Band gap, formation energy and volume per atom calculated for crystals of space group Pmn2_1

For 7 crystals of space group Pmn2_1, we calculated the band gap, formation energy and volume per atom with PBE+D3(BJ), using VASP. The results are collected in the table below.

```
crystal     band gap (eV)  formation energy (eV/atom)  volume per atom (Å³)
ScNbTe2Se2           0.00                       -0.85                25.399
VMoTeS3              0.00                       -0.80                18.544
WS2                  0.00                       -0.76                17.763
HfMoTe4              0.00                       -0.41                25.725
TaIrTe4              0.00                       -0.34                25.250
InAuAsCl             0.00                       -0.18                23.131
WTe2                 0.00                       -0.08                24.720
```

Among these crystals, WTe2 has the highest formation energy, -0.08 eV/atom, and ScNbTe2Se2 the lowest, -0.85 eV/atom. The data give no clear sign that the formation energy depends on the band gap.